The following data cover 11 nitrogen-doped crystals. For each, the table gives the gap between filled and empty levels and change in volume per atom, calculated with PBEsol in Quantum ESPRESSO.

```
crystal    crystal structure                                                             defect  gap between filled and empty levels (eV)  change in volume (%)
ZnCdSiO4          I2_12_12_1                                          N-doped, cell of 28 atoms                                     0.890                  0.82
TiSi2GeO8               Immm                                          N-doped, cell of 36 atoms                                     0.811                  0.66
SiO2                  P3_121                                          N-doped, cell of 27 atoms                                     0.790                  0.84
HfTiO4               P-42_1m                                          N-doped, cell of 24 atoms                                     0.364                  1.15
LiCrO2                  R-3m                                          N-doped, cell of 28 atoms                                     0.348                 -0.11
BaSrTi2O6               I4mm                                          N-doped, cell of 40 atoms                                     0.120                  0.22
Mg2ZnO3                P-3m1  N-doped, +3% biaxial strain in the (0001) plane, cell of 24 atoms                                     0.000                  0.41
AlInO3              P6_3/mmc                                          N-doped, cell of 30 atoms                                     0.000                  0.57
Sr2ZrTiO6               I4/m                                          N-doped, cell of 30 atoms                                     0.000                  0.67
Y4ZnP4O                P-43m                                          N-doped, cell of 40 atoms                                     0.000                 -0.01
Li3ClO                 Pm-3m                                          N-doped, cell of 40 atoms                                     0.000                  1.40
```

The 3 crystals that contain silicon have a mean gap between filled and empty levels of 0.830 eV. For the others the mean is 0.104 eV. In this table the gap between filled and empty levels and the change in volume per atom show no clear relation to each other.